Worked example: density and volume per atom of crystals of space group R-3c

For this exercise we calculated the density and volume per atom of 16 crystals of space group R-3c with PBE, using the unnamed plane-wave code, and collected the results in the table. The mean atomic mass in the table is not a result of the calculations. It follows from the formula alone.

\begin{tabular}{lrrr}
\hline
crystal & mean atomic mass (u) & density (g/cm³) & volume per atom (Å³) \\
\hline
Be2H3 & 4.21 & 1.1 & 6.36 \\
C3BrN & 25.99 & 4.1 & 10.46 \\
LaAlO3 & 42.78 & 6.4 & 11.16 \\
Ga2C3N6 & 23.59 & 3.3 & 11.89 \\
Ta3H2 & 108.97 & 15.2 & 11.93 \\
Si3O & 25.06 & 3.2 & 12.89 \\
Cd2H3 & 45.57 & 5.2 & 14.59 \\
InBS3 & 44.36 & 4.5 & 16.33 \\
Ti2Cl3 & 40.42 & 3.7 & 18.00 \\
Zr3S2 & 67.56 & 5.7 & 19.81 \\
Ge3As2 & 73.55 & 5.3 & 22.94 \\
Sc3Si2 & 38.21 & 2.7 & 23.54 \\
Ge2Se3 & 76.43 & 5.3 & 24.02 \\
Tl3O2 & 129.03 & 8.4 & 25.51 \\
Sb3As2 & 103.02 & 5.5 & 30.96 \\
Bi2Br3 & 131.53 & 6.4 & 34.10 \\
\hline
\end{tabular}

No crystal in the table exceeds Bi2Br3 in volume per atom (34.10 Å³), and none falls below Be2H3 (6.36 Å³). Crystals with a larger volume per atom mostly have a higher mean atomic mass as well, although this is a tendency rather than a strict rule. The tendency does not hold for Sc3Si2 and Ta3H2. The volume per atom of Sc3Si2 is larger, 23.54 Å³ against 11.93 Å³, but its mean atomic mass, 38.21 u, is lower than that of Ta3H2, 108.97 u. Ga2C3N6 (11.89 Å³) and Ta3H2 (11.93 Å³) are close in volume per atom, yet they stand well apart in mean atomic mass, at 23.59 u and 108.97 u.

One should expect PBE to give volumes slightly above the measured ones. The densities are then slightly too low.